Listed here are 17 crystals that contain sulfur together with their maximum zone-centre phonon frequency without LO shift and band gap, each value having been calculated at the PBE level in SIESTA 5.4.2.

```
crystal      structure  max. phonon at Γ, no LO shift (cm⁻¹)  band gap (eV)
WSnS5             I4mm                                 533.8            0.0
Si2SnS6             C2                                 522.5            1.2
TiCdCu2S4        I-42m                                 400.8            0.7
FeSeS           Pmn2_1                                 396.4            0.4
Zn2SeS          P6_3mc                                 324.6            1.5
Mg2SeS           P-4m2                                 322.4            2.8
NaCrS2            R-3m                                 319.0            1.1
Na4Cd2CS2       P4/mmm                                 310.0            0.0
ZnS          NiAs type                                 288.3            0.7
CdS        zinc blende                                 229.2            1.2
Hg2SeS           P-4m2                                 226.8            0.0
BaSnS2            R-3m                                 226.1            1.4
CdHg2Te2S         Imm2                                 223.1            0.0
BaAu2S2         I4/mmm                                 221.0            0.0
GeSb2S4          I-4m2                                 212.1            0.0
HgS        zinc blende                                 178.5            0.0
SrS          rock salt                                 176.9            2.6
```

The values of the band gap and the maximum zone-centre phonon frequency without LO shift vary independently of each other in this table, as far as can be seen. Among the crystals in the table, WSnS5 has the highest maximum zone-centre phonon frequency without LO shift, at 533.8 cm⁻¹, while SrS has the lowest, at 176.9 cm⁻¹. For the 3 crystals that contain tin, the maximum zone-centre phonon frequency without LO shift averages 427.5 cm⁻¹. The other crystals have a mean value of 273.5 cm⁻¹.

The band gaps from PBE generally fall short of those found by measurement.